### Results for crystals with the zinc-blende structure: lattice parameter a, band gap and maximum zone-centre phonon frequency without LO shift

Listed below are the lattice parameter a, band gap and maximum zone-centre phonon frequency without LO shift of 7 crystals with the zinc-blende structure, each computed at the vdW-DF-C09 level with SIESTA 5.4.2.

```
crystal   a (Å)  band gap (eV)  max. phonon at Γ, no LO shift (cm⁻¹)
GaN      4.5247          1.673                                 541.0
GaP      5.4937          1.567                                 356.6
CdSe     6.1320          0.589                                 180.6
GaAs     5.7090          0.254                                 267.7
GaBi     6.3888          0.000                                 179.9
GaSb     6.1685          0.000                                 225.7
InAs     6.1235          0.000                                 218.2
```

Crystals with a higher maximum zone-centre phonon frequency without LO shift generally had a smaller lattice parameter a, although the trend was not strict. The trend was broken by GaSb and CdSe: although the maximum zone-centre phonon frequency without LO shift was higher for GaSb (225.7 cm⁻¹) than for CdSe (180.6 cm⁻¹), the lattice parameter a of GaSb was larger, at 6.1685 Å against 6.1320 Å. The lattice parameter a rose steadily down the group, as shown by the series GaN 4.5247 Å, GaP 5.4937 Å, GaAs 5.7090 Å, GaSb 6.1685 Å, GaBi 6.3888 Å. Of the crystals in the table, GaBi had the largest lattice parameter a (6.3888 Å) and GaN the smallest lattice parameter a (4.5247 Å).